**Lithium-doped crystals: distance to the site's neighbours, substitution energy and maximum gap near the Fermi level**

For 8 lithium-doped crystals, I give the distance to the site's neighbours, substitution energy and maximum gap near the Fermi level below. These are calculated values, obtained with r2SCAN as implemented in VASP.

<table>
<tr><th>crystal</th><th>crystal structure</th><th>defect</th><th>mean distance to neighbours (Å)</th><th>substitution energy (eV)</th><th>max. gap near the Fermi level (eV)</th></tr>
<tr><td>Mg2Zn3O5</td><td>R3m</td><td>Li-doped, cell of 30 atoms</td><td>1.9958</td><td>0.94</td><td>2.2</td></tr>
<tr><td>MgO</td><td>rock salt</td><td>Li-doped, cell of 32 atoms</td><td>2.1424</td><td>3.80</td><td>5.9</td></tr>
<tr><td>NaNO3</td><td>R-3c</td><td>Li-doped, cell of 40 atoms</td><td>2.1902</td><td>-0.03</td><td>3.5</td></tr>
<tr><td>Na2Ta4O11</td><td>R-3c</td><td>Li-doped, cell of 34 atoms</td><td>2.5413</td><td>0.10</td><td>3.9</td></tr>
<tr><td>GaAgTe2</td><td>I-42d</td><td>Li-doped, cell of 32 atoms</td><td>2.6971</td><td>0.27</td><td>0.8</td></tr>
<tr><td>CdTe</td><td>zinc blende</td><td>Li-doped, cell of 32 atoms</td><td>2.7411</td><td>-0.05</td><td>1.3</td></tr>
<tr><td>Mg2Ge</td><td>antifluorite</td><td>Li-doped, cell of 48 atoms</td><td>2.7732</td><td>-0.02</td><td>0.5</td></tr>
<tr><td>CaMg2Bi2</td><td>P-3m1</td><td>Li-doped, cell of 30 atoms</td><td>2.9182</td><td>0.16</td><td>1.2</td></tr>
</table>

Li-doped MgO has the largest maximum gap near the Fermi level here (5.9 eV), while Li-doped Mg2Ge has the smallest (0.5 eV). The distance to the site's neighbours and the maximum gap near the Fermi level tend to move in opposite directions in this table. Li-doped Na2Ta4O11 and Li-doped Mg2Zn3O5 do not fit the tendency. With 2.5413 Å against 1.9958 Å, Li-doped Na2Ta4O11 has the larger distance to the site's neighbours, while its maximum gap near the Fermi level of 3.9 eV is larger than the 2.2 eV of Li-doped Mg2Zn3O5.

The defects carry no charge, and atoms are exchanged with the pure elements in the energies given.